Calculations with r2SCAN in the unnamed code gave the mean nearest-neighbour distance, work function and density of states near the Fermi level shown here for 8 films with (110) faces.

```json
[
  {"crystal": "Zr3AlIn2(110)", "crystal structure": "P4/mmm", "film": "8.7 Å", "mean nearest-neighbour distance (Å)": 3.01, "work function (eV)": 3.86, "DOS within 0.2 eV of the Fermi level (states/eV per atom)": 0.939},
  {"crystal": "Ti2TaBi(110)", "crystal structure": "–", "film": "12 Å, Bi at the surface", "mean nearest-neighbour distance (Å)": 2.80, "work function (eV)": 4.18, "DOS within 0.2 eV of the Fermi level (states/eV per atom)": 0.796},
  {"crystal": "LiAg(110)", "crystal structure": "CsCl type", "film": "8.9 Å", "mean nearest-neighbour distance (Å)": 2.71, "work function (eV)": 3.36, "DOS within 0.2 eV of the Fermi level (states/eV per atom)": 0.293},
  {"crystal": "ThGe2(110)", "crystal structure": "I4_1/amd", "film": "5.7 Å", "mean nearest-neighbour distance (Å)": 2.66, "work function (eV)": 3.73, "DOS within 0.2 eV of the Fermi level (states/eV per atom)": 0.506},
  {"crystal": "ThSi2(110)", "crystal structure": "I4_1/amd", "film": "7.2 Å", "mean nearest-neighbour distance (Å)": 2.62, "work function (eV)": 3.75, "DOS within 0.2 eV of the Fermi level (states/eV per atom)": 0.480},
  {"crystal": "LiNi2Sn(110)", "crystal structure": "Heusler", "film": "10.6 Å", "mean nearest-neighbour distance (Å)": 2.50, "work function (eV)": 4.13, "DOS within 0.2 eV of the Fermi level (states/eV per atom)": 0.625},
  {"crystal": "V2In(110)", "crystal structure": "I4/mmm", "film": "8.9 Å", "mean nearest-neighbour distance (Å)": 2.49, "work function (eV)": 4.56, "DOS within 0.2 eV of the Fermi level (states/eV per atom)": 0.964},
  {"crystal": "IrO2(110)", "crystal structure": "Pa-3", "film": "6.9 Å", "mean nearest-neighbour distance (Å)": 1.93, "work function (eV)": 5.32, "DOS within 0.2 eV of the Fermi level (states/eV per atom)": 0.616}
]
```

A higher density of states near the Fermi level mostly goes with a larger work function in this set. The tendency does not hold in every case. Compare Zr3AlIn2(110) and IrO2(110): the former has the higher density of states near the Fermi level (0.939 states/eV per atom against 0.616 states/eV per atom), but its work function is smaller (3.86 eV against 5.32 eV).

Although LiNi2Sn(110) and IrO2(110) are close in density of states near the Fermi level, at 0.625 states/eV per atom and 0.616 states/eV per atom, they differ clearly in work function, at 4.13 eV and 5.32 eV. The work function is largest for IrO2(110) (5.32 eV) and smallest for LiAg(110) (3.36 eV).